## Calculated band gap and ionisation energy of films that contain germanium

Using r2SCAN as implemented in the unnamed code, we obtain the band gap and ionisation energy of 12 films that contain germanium, shown in the table.

```
crystal	crystal structure	film	band gap (eV)	ionisation energy (eV)
GeSn4Te5(100)	I4	9.8 Å	0.9	4.58
Ge3H(111)	–	10 Å, H-capped, H at the surface	0.8	4.58
SiGe2Sn(100)	Pmn2_1	10.3 Å, H-capped	1.2	4.61
Sc2GeTe3Se(010)	Imm2	5.8 Å	0.7	4.78
Si3Ge2(001)	C2/m	16.1 Å, H-capped	1.2	4.83
SrCoGe2O6(001)	C2/c	7.9 Å	1.8	4.98
Ag2GeTeS2(100)	Imm2	4.1 Å	1.7	5.45
CdGeN2(010)	Pna2_1	6.9 Å	1.4	5.85
SiGeO4(100)	C2/m	4.4 Å	0.5	6.69
ZnGeO3(001)	Pnma	7.5 Å	2.0	7.31
ZrGe2O6(10-11)	P-31m	12.4 Å	3.8	7.38
GeO2(101)	P4_12_12	12.3 Å	3.9	8.79
```

- The data show a broad trend in which the ionisation energy is higher where the band gap is larger.
- The tendency does not hold for SiGe2Sn(100) and SiGeO4(100). With a band gap of 1.2 eV, SiGe2Sn(100) exceeds SiGeO4(100) (0.5 eV) in this respect, but its ionisation energy of 4.61 eV is lower than that of SiGeO4(100), which is 6.69 eV.
- With 3.9 eV, GeO2(101) tops the table in band gap, and SiGeO4(100) comes last with 0.5 eV.
- For the 5 crystals that contain oxygen, we find a mean band gap of 2.4 eV. The remaining crystals average 1.1 eV.